For 8 crystals of two elements, density of states near the Fermi level, electron–phonon coupling constant and density as calculated with PBEsol using the unnamed plane-wave code.

```
crystal,structure,DOS within 0.2 eV of the Fermi level (states/eV per atom),electron–phonon coupling λ,density (g/cm³)
LaGa2,I4_1/amd,0.79,1.09,6.7
Zr3C2,P-3m1,0.49,0.39,6.5
Al4Ag,I4/mmm,0.33,0.44,4.4
Nb3In,P4/mmm,0.63,0.36,8.9
Cu3Sn,P6_3/mmc,0.26,0.29,9.3
InCu5,R32,0.30,0.23,9.3
Cu3Ge,P6_3/mmc,0.28,0.29,8.9
YS,rock salt,0.44,0.61,4.9
```

The largest electron–phonon coupling constant belongs to LaGa2 at 1.09, the smallest electron–phonon coupling constant to InCu5 at 0.23. Crystals with a higher density mostly have a smaller electron–phonon coupling constant. An exception is LaGa2: its density is higher than that of Al4Ag (6.7 g/cm³ against 4.4 g/cm³), yet its electron–phonon coupling constant is larger (1.09 against 0.44). 3 crystals contain copper. Their mean electron–phonon coupling constant is 0.27, that of the others 0.58.